Below are 6 crystals of three elements. Their band gaps come from G0W0@PBE calculations carried out in ABINIT. The geometries come from an earlier relaxation with rVV10. Unlike the other columns, the mean atomic mass comes directly from the formula, not from the calculations.

```
crystal  structure  band gap (eV)  mean atomic mass (u)
WMoTe4       P-6m2           1.06                 131.7
In2ICl        Amm2           1.86                  98.0
SnPbO3        P4mm           1.91                  74.8
WMoS4        P-6m2           1.25                  68.0
PbTiO3        P4mm           3.42                  60.6
GeSnO4       P-3m1           2.74                  42.6
```

- Among these crystals, WMoTe4 has the smallest band gap, 1.06 eV, while that of PbTiO3 is largest, 3.42 eV.
- A larger band gap tends to go with a lower mean atomic mass in this table.
- For In2ICl and WMoS4, the band gap is 1.86 eV and 1.25 eV, and the mean atomic mass is 98.0 u and 68.0 u. Here the crystal with the larger band gap has the higher mean atomic mass, against the tendency.
- A mean band gap of 2.69 eV holds for the 3 crystals that contain oxygen, against 1.39 eV for the rest.